Surface energy, mean nearest-neighbour distance and density of states near the Fermi level of films that contain boron: calculated values

For 8 films that contain boron, the surface energy, mean nearest-neighbour distance and density of states near the Fermi level were computed with PBEsol in Quantum ESPRESSO 7.5, and the results appear in the table.

```json
[
  {"crystal": "CrB4(010)", "crystal structure": "Pnnm", "film": "5.4 Å", "surface energy (J/m²)": 4.483, "mean nearest-neighbour distance (Å)": 1.7385, "DOS within 0.2 eV of the Fermi level (states/eV per atom)": 0.3},
  {"crystal": "ZrB12(001)", "crystal structure": "Fm-3m", "film": "7.4 Å", "surface energy (J/m²)": 4.030, "mean nearest-neighbour distance (Å)": 1.7407, "DOS within 0.2 eV of the Fermi level (states/eV per atom)": 0.2},
  {"crystal": "FeB(001)", "crystal structure": "Pnma", "film": "4.0 Å", "surface energy (J/m²)": 3.193, "mean nearest-neighbour distance (Å)": 1.8613, "DOS within 0.2 eV of the Fermi level (states/eV per atom)": 0.4},
  {"crystal": "NiB(100)", "crystal structure": "Cmcm", "film": "5.8 Å", "surface energy (J/m²)": 2.704, "mean nearest-neighbour distance (Å)": 1.8722, "DOS within 0.2 eV of the Fermi level (states/eV per atom)": 0.4},
  {"crystal": "MoB2(11-20)", "crystal structure": "P6/mmm", "film": "7.5 Å", "surface energy (J/m²)": 2.608, "mean nearest-neighbour distance (Å)": 1.9348, "DOS within 0.2 eV of the Fermi level (states/eV per atom)": 0.7},
  {"crystal": "ScVB2(010)", "crystal structure": "P2_1/m", "film": "9.2 Å", "surface energy (J/m²)": 2.886, "mean nearest-neighbour distance (Å)": 2.0087, "DOS within 0.2 eV of the Fermi level (states/eV per atom)": 0.7},
  {"crystal": "ZrBeB(11-20)", "crystal structure": "P-6m2", "film": "6.8 Å", "surface energy (J/m²)": 3.144, "mean nearest-neighbour distance (Å)": 2.0642, "DOS within 0.2 eV of the Fermi level (states/eV per atom)": 0.6},
  {"crystal": "AlMoB(001)", "crystal structure": "Cmcm", "film": "4.6 Å", "surface energy (J/m²)": 3.015, "mean nearest-neighbour distance (Å)": 2.1315, "DOS within 0.2 eV of the Fermi level (states/eV per atom)": 0.7}
]
```

Crystals with a larger mean nearest-neighbour distance mostly had a higher density of states near the Fermi level as well. A counterexample came from ZrBeB(11-20) and MoB2(11-20): with 2.0642 Å the mean nearest-neighbour distance of ZrBeB(11-20) was larger than the 1.9348 Å of MoB2(11-20), but its density of states near the Fermi level of 0.6 states/eV per atom was lower than 0.7 states/eV per atom. The mean nearest-neighbour distance ranged from 1.7385 Å for CrB4(010) to 2.1315 Å for AlMoB(001).